### Computed density, volume per atom, maximum zone-centre phonon frequency without LO shift and minimum optical phonon frequency for crystals of two elements

The table lists 9 crystals of two elements with their density, volume per atom, maximum zone-centre phonon frequency without LO shift and minimum optical phonon frequency. All values were calculated with PBEsol+D3(BJ) in GPAW.

\begin{tabular}{lrrrrr}
\hline
crystal & structure & density (g/cm³) & volume per atom (Å³) & max. phonon at Γ, no LO shift (cm⁻¹) & min. optical phonon at Γ (cm⁻¹) \\
\hline
Al2Cu & antifluorite & 4.275 & 15.215 & 305.41 & 281 \\
Li3N & P6\_3/mmc & 1.778 & 8.133 & 656.34 & 247 \\
SiC & P6\_3mc & 3.259 & 10.215 & 924.89 & 188 \\
GeO2 & rutile & 6.173 & 9.383 & 850.37 & 135 \\
ZnO & wurtzite & 5.830 & 11.590 & 544.96 & 85 \\
SrGa2 & P6/mmm & 5.185 & 24.239 & 237.89 & 74 \\
Cu2O & Pn-3m & 6.361 & 12.452 & 688.78 & 59 \\
GaSe & P-6m2 & 5.340 & 23.118 & 319.30 & 26 \\
Ga4C & Pm-3m & 6.212 & 15.553 & 460.43 & -70 \\
\hline
\end{tabular}

- The maximum zone-centre phonon frequency without LO shift is highest for SiC (924.89 cm⁻¹) and lowest for SrGa2 (237.89 cm⁻¹).
- In general, a larger volume per atom goes with a lower maximum zone-centre phonon frequency without LO shift.
- SiC and Li3N go against this. SiC has a larger volume per atom (10.215 Å³ against 8.133 Å³), yet its maximum zone-centre phonon frequency without LO shift is higher (924.89 cm⁻¹ against 656.34 cm⁻¹).
- The 3 crystals that contain gallium have a mean maximum zone-centre phonon frequency without LO shift of 339.21 cm⁻¹. The others have a mean of 661.79 cm⁻¹.

Some phonon frequencies in the table may be negative. These are imaginary frequencies, and they mean the structure is not stable in this form.